Calculated minimum direct gap, volume per atom and density of crystals that contain silver

Calculations with PBEsol in VASP 6.6.1 were made for 12 crystals that contain silver, and the minimum direct gap, volume per atom and density obtained from them are listed below.

| crystal | minimum direct gap (eV) | volume per atom (Å³) | density (g/cm³) |
|---|---|---|---|
| TaNbAg2O6 (Fm-3m) | 1.649 | 12.338 | 7.88 |
| AgSb2 (P2_1/c) | 0.542 | 28.731 | 6.77 |
| Ag5Br2Cl3 (Immm) | 0.729 | 21.236 | 6.30 |
| GaInAg2Te4 (I-4) | 0.197 | 31.393 | 6.02 |
| TaNbAg2O6 (Amm2) | 1.491 | 16.732 | 5.81 |
| AlAgSe2 (P6_3/mmc) | 1.037 | 22.788 | 5.33 |
| AlAgTeS (I2_12_12_1) | 1.058 | 24.908 | 4.91 |
| MgAgHBr2 (P2/m) | 2.651 | 20.411 | 4.77 |
| KAgH2O2 (Pma2) | 1.341 | 11.912 | 4.20 |
| RbKInAgCl6 (F-43m) | 0.762 | 27.214 | 3.42 |
| Na3AgO (Pm-3m) | 0.553 | 19.441 | 3.29 |
| KAgB2H8 (P3m1) | 3.175 | 12.751 | 1.92 |

Of all the crystals listed, KAgB2H8 had the largest minimum direct gap and GaInAg2Te4 the smallest. Crystals with a larger minimum direct gap tended to have a smaller volume per atom. An exception was found in AlAgTeS and Na3AgO. Although the minimum direct gap was larger for AlAgTeS (1.058 eV) than for Na3AgO (0.553 eV), the volume per atom of AlAgTeS was larger: 24.908 Å³ against 19.441 Å³.